### Minimum direct gaps of crystals of three elements

The table below lists the minimum direct gaps of 10 crystals of three elements, calculated with G0W0@PBE in VASP. Structural relaxation was done separately with PBEsol, and the relaxed structures were used as input. No calculation is needed for the mean atomic mass, which is fixed by the formula of each crystal.

| crystal | structure | minimum direct gap (eV) | mean atomic mass (u) |
|---|---|---|---|
| BeCdF4 | Cmmm | 7.54 | 32.9 |
| BaLiCl3 | cubic perovskite | 6.60 | 50.1 |
| SrCd3F8 | Pm-3m | 6.19 | 48.1 |
| Zr3HfO8 | P-42m | 5.82 | 48.3 |
| SiGe3O8 | Cmmm | 4.55 | 31.2 |
| TiSi2O6 | I4/mmm | 1.47 | 22.2 |
| Mg4As2S | P-6m2 | 1.38 | 39.9 |
| LiAgS | half-Heusler | 1.15 | 49.0 |
| CsSnI3 | cubic perovskite | 0.77 | 126.5 |
| LiInC | P6_3/mmc | 0.63 | 44.6 |

The largest minimum direct gap in the table is found for BeCdF4 (7.54 eV), and the smallest minimum direct gap for LiInC (0.63 eV). In this set of crystals, mean atomic mass and minimum direct gap do not appear to be related in any clear way. A pair with nearly identical mean atomic mass is SrCd3F8 and LiAgS, at 48.1 u and 49.0 u. Their values of minimum direct gap, 6.19 eV and 1.15 eV, are quite different.